Computed volume per atom and density of states near the Fermi level across crystals of space group C2/m that contain carbon

For 12 crystals of space group C2/m that contain carbon, the table gives the volume per atom and density of states near the Fermi level. These are calculated values, obtained with PBEsol in GPAW.

```
crystal    volume per atom (Å³)  DOS within 0.2 eV of the Fermi level (states/eV per atom)
Ge4C                      18.05                                                      0.073
SiGeC                     14.31                                                      0.087
ZrHf2WC4                  11.73                                                      0.292
HfTaNb2C4                 11.26                                                      0.313
Hf2TiMoC4                 11.09                                                      0.341
HfTiNb2C4                 11.05                                                      0.315
HfNb2MoC4                 11.04                                                      0.417
Ta4NbC5                   10.97                                                      0.322
Ta3NbC4                   10.97                                                      0.335
Ta4WC5                    10.81                                                      0.324
Ta2NbMoC4                 10.77                                                      0.320
ZrTiMo2C4                 10.64                                                      0.337
```

- As a rough rule in this set, the larger the volume per atom, the lower the density of states near the Fermi level, with some pairs breaking the pattern.
- A case that breaks the pattern is Hf2TiMoC4. Its volume per atom of 11.09 Å³ is larger than the 10.77 Å³ of Ta2NbMoC4, and yet its density of states near the Fermi level, at 0.341 states/eV per atom, is higher than the 0.320 states/eV per atom of Ta2NbMoC4.
- At 18.05 Å³, Ge4C tops the table in volume per atom, while ZrTiMo2C4 sits at the bottom with 10.64 Å³.